For 7 crystals of four elements we give the band gap and effective hole mass. All values were computed with LDA using FLEUR MaX-R8.1. Structural relaxation had been carried out beforehand with PBE.

| crystal | structure | band gap (eV) | hole mass (mₑ) |
|---|---|---|---|
| NaSnBr2Cl | P4/mmm | 0.41 | 0.1 |
| AlGa3In2N6 | C2/m | 0.48 | 0.6 |
| Sc6AlInN8 | Pm | 0.51 | 0.6 |
| Ca6SbAsN2 | Fm-3m | 0.53 | 0.2 |
| YScInN3 | I4mm | 0.58 | 0.4 |
| Y2GaInN4 | I-4m2 | 1.36 | 0.9 |
| LiTa2AgO6 | Cmmm | 1.57 | 0.9 |

On the whole, the band gap is larger where the effective hole mass is larger. The tendency does not hold for AlGa3In2N6 and Ca6SbAsN2. Although AlGa3In2N6 has the larger effective hole mass of the two (0.6 mₑ, 0.2 mₑ), its band gap of 0.48 eV is smaller than the 0.53 eV of Ca6SbAsN2.